Table of maximum zone-centre phonon frequency without LO shift and band gap for crystals of three elements

For 11 crystals of three elements, I calculated the maximum zone-centre phonon frequency without LO shift and band gap with optB88-vdW as implemented in SIESTA 5.4.2. The results are collected in the following table. Note on the mean atomic mass: it follows from the formula and does not depend on the calculations.

```
crystal  structure  max. phonon at Γ, no LO shift (cm⁻¹)  band gap (eV)  mean atomic mass (u)
BaBrF       P4/nmm                                263.06            5.2                 78.74
BaIF        P4/nmm                                251.03            4.2                 94.41
LaYO3         P3m1                                489.54            4.0                 55.16
LiTaO3        Cmcm                                878.91            3.6                 47.18
HfPbO3        P4mm                                559.33            2.4                 86.74
TaSbO5        I4mm                                960.13            1.2                 54.67
HfSeS         P3m1                                298.98            0.7                 96.51
LiCuO2        C2/m                                611.44            0.2                 25.62
NbSbF          R3m                                408.74            0.0                 77.89
TiSeS         P3m1                                344.52            0.0                 52.97
MoSeS         P3m1                                366.12            0.0                 68.99
```

Crystals with a higher mean atomic mass tend to have a lower maximum zone-centre phonon frequency without LO shift, although the trend is not without exceptions. This does not hold for HfPbO3 and TiSeS. Although the mean atomic mass of HfPbO3 is higher (86.74 u compared with 52.97 u), its maximum zone-centre phonon frequency without LO shift of 559.33 cm⁻¹ is higher than the 344.52 cm⁻¹ of TiSeS. Of the crystals in the table, 5 contain oxygen. Their mean maximum zone-centre phonon frequency without LO shift is 699.87 cm⁻¹, while that of the others is 322.07 cm⁻¹.